## A table of minimum direct gaps for crystals that contain sulfur

For 11 crystals that contain sulfur, the minimum direct gaps were calculated with HSE03, using VASP. The results are gathered in the table below. The crystal structures were relaxed beforehand with LDA, a different method from the one used for these values. We should keep in mind that the mean atomic mass is taken from the formula. It is not a calculated result.

| crystal | structure | mean atomic mass (u) | minimum direct gap (eV) |
|---|---|---|---|
| MgS | wurtzite | 28.2 | 4.5 |
| ZnS | wurtzite | 48.7 | 3.5 |
| InPS4 | I-4 | 45.7 | 3.4 |
| ScPS4 | I-4 | 34.0 | 2.4 |
| CdS | wurtzite | 72.2 | 2.1 |
| BiPS4 | I-4 | 61.4 | 1.7 |
| La2S3 | Pnma | 74.8 | 1.4 |
| ZrHf2TiS8 | P-42m | 62.7 | 1.3 |
| HgPbTeS | R3m | 141.9 | 0.6 |
| HgS | wurtzite | 116.3 | 0.4 |
| BiSb3Te4S2 | Cm | 114.9 | 0.3 |

The minimum direct gap ranges from 0.3 eV for BiSb3Te4S2 to 4.5 eV for MgS. Crystals with a higher mean atomic mass tend to have a smaller minimum direct gap.

ZnS and ScPS4 are one example that goes against this tendency. ZnS has the higher mean atomic mass (48.7 u against 34.0 u), but its minimum direct gap is larger: 3.5 eV against 2.4 eV. The series ZnS 3.5 eV, CdS 2.1 eV, HgS 0.4 eV differs in a single element, taken further down the same group each time. Along it the minimum direct gap drops at every step.